For 10 fluorine vacancies, the maximum shift of a host atom and outward shift of the neighbours given here were obtained from calculations with SevenNet-0+D3(BJ), performed in SevenNet.

| crystal | crystal structure | defect | max. shift of a host atom (Å) | mean outward shift of neighbours (Å) |
|---|---|---|---|---|
| CaF2 | fluorite | F vacancy, cell of 23 atoms | 0.035 | 0.0 |
| LaOF | P4/nmm | F vacancy, cell of 23 atoms | 0.076 | 0.0 |
| KMgF3 | cubic perovskite | F vacancy, cell of 39 atoms | 0.104 | 0.1 |
| LiF | I4/mmm | F vacancy, +0.5% biaxial strain in the (001) plane, cell of 31 atoms | 0.143 | 0.1 |
| Mg3ZnF8 | Pmmm | F vacancy (site 2 of 4), cell of 35 atoms | 0.182 | 0.1 |
| SrCaF4 | R-3m | F vacancy (10-fold site), cell of 23 atoms | 0.236 | -0.1 |
| Mg3Cl5F | P3m1 | F vacancy, cell of 35 atoms | 0.254 | 0.2 |
| CsKF2 | P4/mmm | F vacancy (next to 4 Cs and 2 K), cell of 31 atoms | 0.293 | 0.1 |
| Li2MnF6 | P4_2/mnm | F vacancy (site 1 of 2), cell of 35 atoms | 0.354 | 0.2 |
| RbBe2BO3F2 | R32 | F vacancy, cell of 35 atoms | 0.468 | 0.5 |

The maximum shift of a host atom ranges from 0.035 Å for the F vacancy in CaF2 to 0.468 Å for the F vacancy in RbBe2BO3F2. A larger maximum shift of a host atom is, for the most part, accompanied by a larger outward shift of the neighbours. One deviation concerns the F vacancy in SrCaF4 and the F vacancy in KMgF3. The maximum shift of a host atom is larger for the F vacancy in SrCaF4, at 0.236 Å against 0.104 Å, but the outward shift of the neighbours of the F vacancy in SrCaF4, -0.1 Å, is smaller than that of the F vacancy in KMgF3, 0.1 Å.